## Calculated density of states near the Fermi level and formation energy of crystals of two elements

The density of states near the Fermi level and formation energy in this table belong to 8 crystals of two elements and result from calculations with r2SCAN in the unnamed code.

```
crystal    structure  DOS within 0.2 eV of the Fermi level (states/eV per atom)  formation energy (eV/atom)
Rh2Ru5          C2/m                                                      1.018                       0.067
InNi3         I4/mmm                                                      1.384                      -0.021
TiP2          P6/mmm                                                      0.915                      -0.047
Al2Mo         I4/mmm                                                      0.860                      -0.109
NaPb3     Cu3Au type                                                      0.487                      -0.180
Cr2N           P-31m                                                      0.974                      -0.252
Ta2Al3          P4/m                                                      0.403                      -0.287
CaPd2    cubic Laves                                                      0.484                      -0.723
```

The formation energy is highest for Rh2Ru5, at 0.067 eV/atom, and lowest for CaPd2, at -0.723 eV/atom. As the formation energy rises, the density of states near the Fermi level tends to rise too. The tendency breaks for Al2Mo and Cr2N. With -0.109 eV/atom against -0.252 eV/atom, the formation energy of Al2Mo is higher, yet its density of states near the Fermi level (0.860 states/eV per atom) is lower than that of Cr2N (0.974 states/eV per atom).